Computed band gap and formation energy of crystals of space group C2/m that contain oxygen

Here are 8 crystals of space group C2/m that contain oxygen with their band gap and formation energy, calculated with LDA using CP2K 2026.2. The average atomic mass column needs no calculation beyond the formula itself.

```
crystal	band gap (eV)	formation energy (eV/atom)	mean atomic mass (u)
Cd2Ag3BiO6	0.000	-0.73	71.1
ScInCu2O4	1.095	-1.94	43.9
ScGaCu2O4	1.408	-2.05	38.2
Cr3SnO8	0.000	-2.10	33.6
SiGe2SnO8	2.031	-2.18	35.0
ScAlCu2O4	2.030	-2.44	32.9
Mg5ZnO6	3.527	-2.64	23.6
Sc4GeO8	3.543	-3.39	29.3
```

On the whole, the formation energy falls as the band gap rises in this table. ScInCu2O4 and Cr3SnO8 go the other way. The band gap is 1.095 eV for ScInCu2O4 and 0.000 eV for Cr3SnO8, so larger for ScInCu2O4, but the formation energy of ScInCu2O4 is higher, −1.94 eV/atom against −2.10 eV/atom. Each step down the group in ScAlCu2O4 2.030 eV, ScGaCu2O4 1.408 eV, ScInCu2O4 1.095 eV gives a lower value of the band gap.